# Calculated gap between filled and empty levels and defect formation energy for sulfur vacancies

This table holds gap between filled and empty levels and defect formation energy for 18 sulfur vacancies, each obtained from PBE calculations run in Quantum ESPRESSO 7.5.

\begin{tabular}{lrrrr}
\hline
crystal & crystal structure & defect & gap between filled and empty levels (eV) & defect formation energy (eV) \\
\hline
Sr2SeS & P4/nmm & S vacancy (site 1 of 2), cell of 31 atoms & 0.00 & 4.74 \\
LiYS2 & R-3m & S vacancy, cell of 27 atoms & 0.01 & 4.53 \\
Zn5SeS4 & I-4 & S vacancy, cell of 29 atoms & 1.87 & 3.55 \\
Zn2SeS & P3m1 & S vacancy (site 1 of 3), cell of 35 atoms & 1.39 & 3.53 \\
Sc2ZnS4 & spinel & S vacancy, cell of 27 atoms & 0.94 & 3.48 \\
MgZn2CdS4 & Pm & S vacancy (next to 1 Cd, 2 Mg and 1 Zn), cell of 31 atoms & 2.02 & 3.32 \\
Zn3CdSeS3 & Cm & S vacancy (site 3 of 3), +1.6\% biaxial strain in the (001) plane, cell of 31 atoms & 1.33 & 3.04 \\
Na2ZnS2 & Ibam & S vacancy, cell of 29 atoms & 1.61 & 2.93 \\
Cd2HgSeS2 & P3m1 & S vacancy (next to 4 Cd), cell of 23 atoms & 0.54 & 2.63 \\
CdPb2SeS2 & P3m1 & S vacancy (next to 3 Cd and 3 Pb), cell of 23 atoms & 0.21 & 2.19 \\
LiAuS & Fddd & S vacancy, cell of 23 atoms & 1.72 & 2.04 \\
Cd4HgS5 & R3m & S vacancy (site 3 of 5), cell of 29 atoms & 0.61 & 1.97 \\
ZnS & wurtzite & S vacancy, cell of 35 atoms & 1.95 & 1.96 \\
La3AgGeS7 & P6\_3 & S vacancy (site 3 of 3), cell of 23 atoms & 1.78 & 1.58 \\
Ga2S3 & Cc & S vacancy (site 2 of 3), cell of 29 atoms & 1.34 & 1.57 \\
PbS & I4/mmm & S vacancy, +2.25\% biaxial strain in the (001) plane, cell of 31 atoms & 0.00 & 1.07 \\
As4Se3S3 & – & S vacancy (site 2 of 3), sheet, cell of 29 atoms & 0.67 & 1.01 \\
BaTiS3 & Amm2 & S vacancy (5-fold site), cell of 29 atoms & 0.00 & 0.88 \\
\hline
\end{tabular}

Sorting by gap between filled and empty levels gives no recognizable pattern in defect formation energy. The defect formation energy is highest for the S vacancy in Sr2SeS at 4.74 eV and lowest for the S vacancy in BaTiS3 at 0.88 eV. These are neutral defects, and their energies use the pure elements as the source and sink of atoms.